Calculations with PET-OMAD-S in UPET were carried out for 10 crystals of space group R3m, and the resulting formation energy, minimum optical phonon frequency and Young's modulus are collected in the table. The mean atomic mass in the table is not a result of the calculations but follows directly from the formula.

| crystal | formation energy (eV/atom) | min. optical phonon at Γ (cm⁻¹) | Young's modulus (GPa) | mean atomic mass (u) |
|---|---|---|---|---|
| Ti2TaNbN4 | -1.56 | 109.8 | 368.3 | 53.2 |
| Hf3CN | -1.25 | 86.7 | 258.5 | 112.3 |
| Mg3Zn4Se5S2 | -0.94 | 27.0 | 56.4 | 56.7 |
| Zn4CdS5 | -0.77 | 37.6 | 76.4 | 53.4 |
| TiTa2NbC4 | -0.77 | 92.1 | 393.2 | 68.8 |
| Zn4TeSeS2 | -0.64 | 38.4 | 74.9 | 66.5 |
| Ga3InSb3P | -0.12 | 45.6 | 65.9 | 90.0 |
| B5As2PN2 | -0.10 | 101.5 | 225.3 | 26.3 |
| Cd4HgRh2Si | -0.05 | 40.3 | 40.8 | 110.5 |
| Si3Ge3Sn2 | 0.09 | 35.9 | 80.5 | 67.4 |

The highest Young's modulus in the table is found for TiTa2NbC4 (393.2 GPa), and the lowest Young's modulus for Cd4HgRh2Si (40.8 GPa). A higher minimum optical phonon frequency mostly goes together with a higher Young's modulus in this table. Exceptions exist, such as Ga3InSb3P compared with Si3Ge3Sn2. The minimum optical phonon frequency of Ga3InSb3P (45.6 cm⁻¹) is higher than that of Si3Ge3Sn2 (35.9 cm⁻¹), but its Young's modulus (65.9 GPa) is lower than 80.5 GPa. Likewise, for Cd4HgRh2Si and Zn4CdS5 the minimum optical phonon frequency is higher for Cd4HgRh2Si (40.3 cm⁻¹ against 37.6 cm⁻¹), while the Young's modulus of Cd4HgRh2Si is lower (40.8 GPa against 76.4 GPa). The mean Young's modulus is 284.0 GPa for the 3 crystals that contain nitrogen and 112.6 GPa for all others in the table.